### Computed mean nearest-neighbour distance and minimum direct gap, crystals of two elements

Entries: 10 crystals of two elements. Columns: mean nearest-neighbour distance and minimum direct gap, as calculated with MS2 in GPAW. Mean atomic mass comes from the formula alone, not from the calculations.

```
crystal	structure	mean atomic mass (u)	mean nearest-neighbour distance (Å)	minimum direct gap (eV)
LiCl	wurtzite	21.2	2.358	6.75
Li2O	antifluorite	10.0	2.000	5.51
RbF	P6_3/mmc	52.2	2.761	5.29
AlN	wurtzite	20.5	1.892	4.56
NaI	rock salt	74.9	3.226	4.49
RbH	P6_3/mmc	43.2	2.902	3.78
GeO2	P3_221	34.9	1.766	3.69
GaP	R-3m	50.3	2.297	1.60
GaSb	zinc blende	95.7	2.646	0.42
ScN	WC type	29.5	2.274	0.17
```

The mean nearest-neighbour distance and the mean atomic mass tend to rise together, with some exceptions. The comparison between LiCl and GeO2 breaks the pattern. The mean nearest-neighbour distance is 2.358 Å for LiCl and 1.766 Å for GeO2, but the mean atomic mass of LiCl, 21.2 u, is lower than the 34.9 u found for GeO2. A further exception: RbH has the larger mean nearest-neighbour distance (2.902 Å against 2.646 Å), yet its mean atomic mass is lower than that of GaSb (43.2 u against 95.7 u). The mean nearest-neighbour distance spans 1.766 Å (GeO2) to 3.226 Å (NaI).